Volume per atom, band gap on the k-point mesh and formation energy for crystals that contain oxygen

I calculated the volume per atom, band gap on the k-point mesh and formation energy of 12 crystals that contain oxygen with PBE+U, using VASP 6.6.1, and put the results in the table below. Zero stands for any gap under 0.1 eV. The average atomic mass is fixed by the formula, so it doesn't depend on the calculations.

| crystal | structure | volume per atom (Å³) | gap on the k-point mesh (eV) | formation energy (eV/atom) | mean atomic mass (u) |
|---|---|---|---|---|---|
| Rb4YCoO5 | Cmcm | 20.3 | 1.17 | −1.79 | 51.8 |
| Cs2VMo3O12 | C2 | 15.7 | 1.49 | −2.22 | 44.3 |
| Rb4Cr5O12 | P1 | 15.3 | 0.66 | −1.99 | 37.8 |
| CaCr2Si2O8 | P-3c1 | 14.1 | 2.20 | −2.78 | 25.2 |
| VGe2O4 | P4_2/mbc | 14.0 | 0.71 | −1.96 | 37.2 |
| Sr2CrOF6 | Cc | 13.8 | 0.69 | −3.52 | 35.7 |
| NaTm4CrO8 | Cmmm | 12.3 | 2.38 | −3.14 | 62.8 |
| SrPrMn2O6 | Pmn2_1 | 11.9 | 0.00 | −2.73 | 43.4 |
| Ca3CrNiO6 | C2/c | 11.7 | 0.30 | −2.55 | 29.7 |
| Zr2Fe4O9 | P3c1 | 11.6 | 1.70 | −2.48 | 36.7 |
| NaMnNO4 | Pnma | 10.6 | 2.88 | −1.25 | 22.3 |
| Li8NiO5F | P6_3 | 9.6 | 2.15 | −2.06 | 14.2 |

In this set, the formation energy and the band gap on the k-point mesh don't seem to be connected in any obvious way. I get the highest formation energy for NaMnNO4, −1.25 eV/atom, and the lowest formation energy for Sr2CrOF6, −3.52 eV/atom. The formation energy of CaCr2Si2O8 (−2.78 eV/atom) is very close to that of SrPrMn2O6 (−2.73 eV/atom). Their band gap on the k-point mesh is not: I get 2.20 eV and 0.00 eV. The mean formation energy is −2.80 eV/atom among the 5 crystals that contain chromium, against −2.07 eV/atom among those that don't.